Density of states near the Fermi level and Fermi velocity of selected crystals that contain tungsten

The following table summarizes calculated density of states near the Fermi level and Fermi velocity for 7 crystals that contain tungsten. The calculations employed MS2 as implemented in VASP 6.6.1. The geometries used here were obtained from an earlier relaxation with PBE.

| crystal | structure | DOS within 0.2 eV of the Fermi level (states/eV per atom) | mean Fermi velocity (×10⁵ m/s) |
|---|---|---|---|
| NbW2 | Fmmm | 0.45 | 7.96 |
| W2Mo | Fmmm | 0.49 | 7.32 |
| VW | Cmmm | 0.91 | 4.86 |
| WMoN2 | P3m1 | 0.66 | 3.57 |
| TiW2 | Fmmm | 0.97 | 4.53 |
| WMoN2 | P-6m2 | 0.53 | 6.25 |
| WMo | P2_1/m | 0.51 | 7.46 |

The density of states near the Fermi level ranges from 0.45 states/eV per atom for NbW2 to 0.97 states/eV per atom for TiW2. The data indicate an inverse tendency: where the Fermi velocity is higher, the density of states near the Fermi level is mostly lower. A counterexample is given by VW and WMoN2 (P3m1). With a Fermi velocity of 4.86 ×10⁵ m/s, VW exceeds WMoN2 (P3m1) (3.57 ×10⁵ m/s) in this respect, but its density of states near the Fermi level, 0.91 states/eV per atom, is higher than the 0.66 states/eV per atom found for WMoN2 (P3m1). The mean density of states near the Fermi level is 0.55 states/eV per atom for the 4 crystals that contain molybdenum and 0.78 states/eV per atom for all others.